The table collects PBEsol results from Quantum ESPRESSO 7.5 for the change in volume per atom and maximum gap near the Fermi level of 18 point defects in crystals that contain oxygen.

```
crystal	crystal structure	defect	change in volume (%)	max. gap near the Fermi level (eV)
Mg4ZnO5	C2/m	25% Li	-1.82	3.9
MnMoO4	P2/c	Ga-doped, cell of 24 atoms	-1.71	0.2
Mg3ZnO4	Cm	16.7% Al, −1.5% biaxial strain in the (11-20) plane	-0.17	1.5
ZrTiO4	Pnc2	Hf-doped, cell of 24 atoms	-0.04	3.2
RbLaTiO4	I4mm	N-doped, cell of 35 atoms	0.36	2.1
SrTiO3	cubic perovskite	25% La	0.38	2.2
KTaO3	cubic perovskite	12.5% Pb	0.46	2.3
BaTiO3	Pmm2	Nb-doped, −3% biaxial strain in the (100) plane, cell of 40 atoms	0.48	1.8
TiP2O7	Pa-3	As-doped, cell of 40 atoms	0.49	2.9
ScInO3	P6_3/mmc	Sn-doped, cell of 30 atoms	0.97	2.1
Ti3GeO8	C222	12.5% N	1.20	1.3
La2SO2	P-3m1	25% As, +3% biaxial strain in the (0001) plane	1.79	2.0
AlInCu2O4	P-3m1	Cd-doped, cell of 32 atoms	1.94	0.3
CsCuO	Cmcm	25% F	1.96	0.7
MgZnO2	Pmmn	F-doped, −2% biaxial strain in the (010) plane, cell of 32 atoms	1.98	2.3
La2O3	P-3m1	Cl-doped, cell of 30 atoms	3.46	3.5
Si3GeO8	Immm	Bi-doped, cell of 36 atoms	7.28	1.0
ScTaPb2O6	Pmm2	8.33% Cl	11.39	2.5
```

The change in volume per atom and the maximum gap near the Fermi level show no clear relation in this table.